Calculated effective electron mass and elastic constant C33 of crystals of three elements

The values below are effective electron mass and elastic constant C33 of 9 crystals of three elements, computed with PBEsol as implemented in VASP.

\begin{tabular}{lrrr}
\hline
crystal & structure & electron mass (mₑ) & C33 (GPa) \\
\hline
KZnAs & P6\_3/mmc & 0.05 & 42 \\
Ca2AsCl & R-3m & 0.44 & 49 \\
Li2NiH4 & I4/mmm & 0.41 & 77 \\
LuAgS2 & R-3m & 0.57 & 92 \\
MgSnN2 & I-42d & 0.13 & 173 \\
MgSiN2 & I-42d & 0.42 & 195 \\
LuScO3 & P-3m1 & 1.13 & 212 \\
ZrHfO4 & I4\_1/a & 0.80 & 324 \\
ZrGeO4 & P-42\_1m & 0.75 & 455 \\
\hline
\end{tabular}

The largest effective electron mass in the table belongs to LuScO3 (1.13 mₑ), the smallest to KZnAs (0.05 mₑ). As a tendency, the effective electron mass grows with the elastic constant C33 across these crystals. MgSnN2 has a higher elastic constant C33 than Ca2AsCl (173 GPa against 49 GPa), yet its effective electron mass is smaller: 0.13 mₑ against 0.44 mₑ. Averaged over the 3 crystals that contain oxygen, the effective electron mass is 0.89 mₑ, compared with 0.34 mₑ for the rest.